Calculated values of Fermi velocity, volume per atom and density of states near the Fermi level for crystals that contain silicon

All values in the table below are results of calculations with LDA in GPAW. They give the Fermi velocity, volume per atom and density of states near the Fermi level of 14 crystals that contain silicon.

| crystal | structure | mean Fermi velocity (×10⁵ m/s) | volume per atom (Å³) | DOS within 0.2 eV of the Fermi level (states/eV per atom) |
|---|---|---|---|---|
| TiVSi2 | Cmmm | 3.3 | 13.09 | 0.6 |
| CaSi2 | CdI2 type | 6.4 | 20.30 | 0.2 |
| TaSiC2 | R3m | 3.7 | 12.28 | 0.4 |
| TiTaSi2 | Pmmm | 5.3 | 14.52 | 0.5 |
| TaVSi2 | Pmmm | 5.2 | 13.81 | 0.6 |
| NiIrSi | half-Heusler | 3.8 | 13.48 | 0.8 |
| MnSi | CsCl type | 4.3 | 10.43 | 0.9 |
| PdSi2 | fluorite | 7.7 | 15.62 | 0.3 |
| TaSi | Cmmm | 8.3 | 15.10 | 0.4 |
| NbSi | Cmmm | 7.3 | 15.14 | 0.5 |
| WSi | CsCl type | 4.7 | 13.69 | 1.1 |
| TaSiC2 | Pmm2 | 4.4 | 11.20 | 0.3 |
| SiPb2 | fluorite | 8.2 | 27.50 | 0.4 |
| ZrWSi2 | P-6m2 | 4.1 | 16.67 | 0.7 |

With respect to the volume per atom, the extremes are SiPb2 at 27.50 Å³ and MnSi at 10.43 Å³. A larger volume per atom goes, as a rule, with a higher Fermi velocity. An exception is CaSi2 compared with TaSi. Although CaSi2 has the larger volume per atom, 20.30 Å³ against 15.10 Å³, its Fermi velocity of 6.4 ×10⁵ m/s is lower than the 8.3 ×10⁵ m/s of TaSi.